All values in this table were calculated with PET-OMat-S+D3(BJ), using UPET 0.3.1. It covers the distance to the site's neighbours, substitution energy and change in volume per atom of 15 point defects in crystals that contain indium.

<table>
<tr><th>crystal</th><th>crystal structure</th><th>defect</th><th>mean distance to neighbours (Å)</th><th>substitution energy (eV)</th><th>change in volume (%)</th></tr>
<tr><td>Al2InN3</td><td>P3m1</td><td>Si-doped, cell of 36 atoms</td><td>1.8110</td><td>0.98</td><td>-0.758</td></tr>
<tr><td>InAlN2</td><td>Pmc2_1</td><td>Ge-doped, +0.8% biaxial strain in the (001) plane, cell of 32 atoms</td><td>1.9400</td><td>0.20</td><td>-1.020</td></tr>
<tr><td>YSc2InN4</td><td>Pmmm</td><td>Ga-doped, cell of 32 atoms</td><td>2.2240</td><td>-0.40</td><td>-1.510</td></tr>
<tr><td>InN</td><td>wurtzite</td><td>Na-doped, cell of 48 atoms</td><td>2.3037</td><td>2.53</td><td>0.340</td></tr>
<tr><td>Al2Ga3In3As8</td><td>P3m1</td><td>Si-doped, cell of 48 atoms</td><td>2.4261</td><td>1.03</td><td>-0.056</td></tr>
<tr><td>Zn2In2S5</td><td>R3m</td><td>Br-doped, cell of 36 atoms</td><td>2.4305</td><td>0.08</td><td>1.446</td></tr>
<tr><td>Ga2In2Se3S</td><td>P3m1</td><td>Pd-doped, cell of 32 atoms</td><td>2.5059</td><td>1.84</td><td>-1.838</td></tr>
<tr><td>Al2In3As3P2</td><td>R3m</td><td>Cd-doped, cell of 30 atoms</td><td>2.5479</td><td>0.70</td><td>-0.041</td></tr>
<tr><td>In3SbAsP</td><td>Pm</td><td>Si-doped, cell of 24 atoms</td><td>2.5581</td><td>1.22</td><td>-0.548</td></tr>
<tr><td>GaIn2AsP2</td><td>Cm</td><td>Hg-doped, cell of 36 atoms</td><td>2.5638</td><td>1.06</td><td>-0.155</td></tr>
<tr><td>In4As3P</td><td>P-43m</td><td>Ge-doped, cell of 32 atoms</td><td>2.6074</td><td>1.04</td><td>0.817</td></tr>
<tr><td>InP</td><td>zinc blende</td><td>As-doped, cell of 32 atoms</td><td>2.6245</td><td>0.08</td><td>0.713</td></tr>
<tr><td>MgIn2S4</td><td>I4_1/amd</td><td>Sn-doped, cell of 28 atoms</td><td>2.6515</td><td>0.83</td><td>0.416</td></tr>
<tr><td>NaSrIn3P4</td><td>P-43m</td><td>Pb-doped, cell of 36 atoms</td><td>2.6635</td><td>2.34</td><td>3.008</td></tr>
<tr><td>In4Se3S</td><td>P3m1</td><td>Cd-doped, cell of 32 atoms</td><td>2.6848</td><td>0.58</td><td>-0.187</td></tr>
</table>

Across these crystals, the distance to the site's neighbours gave no useful indication of the substitution energy.

Each defect was neutral, and the pure elements served as the reservoir for exchanged atoms in the energies.